Films that contain aluminium and their calculated minimum direct gap and ionisation energy

Listed below are the minimum direct gap and ionisation energy of 7 films that contain aluminium, as calculated using PBEsol+D3(BJ) and the VASP 6.6.1 code. Prior to these calculations, the geometries were relaxed with PBEsol.

| crystal | crystal structure | film | minimum direct gap (eV) | ionisation energy (eV) |
|---|---|---|---|---|
| AlN(10-10) | wurtzite | 8.1 Å | 2.6 | 5.72 |
| AlGaInP3(11-20) | P3m1 | 7.9 Å | 1.5 | 5.46 |
| GaAlAs2(010) | Pmc2_1 | 6.9 Å | 1.3 | 5.18 |
| AlBN2(11-20) | P3m1 | 10.0 Å | 2.7 | 5.06 |
| AlGa3In2As6(10-10) | P31m | 18.4 Å | 0.7 | 4.87 |
| AlGaAsN(11-20) | P3m1 | 10.6 Å | 0.3 | 4.48 |
| Al3InSb3As(11-20) | R3m | 4.3 Å | 1.0 | 4.29 |

Among the crystals considered, AlN(10-10) has the highest ionisation energy (5.72 eV) and Al3InSb3As(11-20) the lowest (4.29 eV). The minimum direct gap tends to be larger where the ionisation energy is higher, although the trend is not strict. An exception is AlGaInP3(11-20): its ionisation energy (5.46 eV) is higher than that of AlBN2(11-20) (5.06 eV), yet its minimum direct gap (1.5 eV) is smaller than that of AlBN2(11-20) (2.7 eV). Separating the 4 crystals that contain arsenic from the others gives mean values of the ionisation energy of 4.71 eV and 5.41 eV, respectively.